Scope: 10 crystals that contain gallium. Quantities: minimum direct gap and effective electron mass. All were calculated with WC in SIESTA 5.4.2. All geometries come from a prior relaxation with r2SCAN.

| crystal | structure | minimum direct gap (eV) | electron mass (mₑ) |
|---|---|---|---|
| Na3GaF6 | Fm-3m | 5.6 | 0.56 |
| KGaSiO4 | P6_3 | 4.1 | 0.48 |
| MgScGaO4 | R3m | 3.3 | 0.41 |
| Y2GaInO6 | R3 | 2.9 | 0.33 |
| Al3Ga3AsP5 | P3m1 | 1.4 | 0.30 |
| Al2Ga3InP6 | Cm | 1.3 | 0.21 |
| Al2Ga2InN5 | R3m | 1.1 | 0.19 |
| Ga2HgSe4 | I-4 | 1.0 | 0.11 |
| Ga5As3P2 | Imm2 | 1.0 | 0.06 |
| AlGaInAs3 | Imm2 | 0.5 | 0.04 |

Na3GaF6 has the largest effective electron mass in the table, at 0.56 mₑ. AlGaInAs3 has the smallest, at 0.04 mₑ. Sorting by minimum direct gap roughly sorts by effective electron mass too. A larger minimum direct gap mostly means a larger effective electron mass. The 3 crystals that contain oxygen have a mean effective electron mass of 0.41 mₑ. The others average 0.21 mₑ.